The table that follows gives calculated values of density of states near the Fermi level and mean nearest-neighbour distance for 8 crystals that contain chromium. All calculations were run in GPAW 26.7.0 with r2SCAN.

```
crystal   structure  DOS within 0.2 eV of the Fermi level (states/eV per atom)  mean nearest-neighbour distance (Å)
Cr2Al2C3       C2/m                                                       0.48                                 1.96
CrRuCN       P6_3mc                                                       0.68                                 1.98
NbCrGe         P3m1                                                       0.62                                 2.54
TiCrP         P-62m                                                       0.49                                 2.40
V3Cr5        P4/mmm                                                       0.60                                 2.47
Ta3Cr5       P4/mmm                                                       0.60                                 2.57
CrWN2          Pmm2                                                       0.62                                 2.10
TiCrSiC         R3m                                                       0.91                                 2.15
```

The mean nearest-neighbour distance ranges from 1.96 Å for Cr2Al2C3 to 2.57 Å for Ta3Cr5. In this set, knowing the mean nearest-neighbour distance of a crystal says little about its density of states near the Fermi level. The crystals Cr2Al2C3 and CrRuCN have nearly the same mean nearest-neighbour distance (1.96 Å and 1.98 Å), yet they differ clearly in density of states near the Fermi level, with 0.48 states/eV per atom and 0.68 states/eV per atom.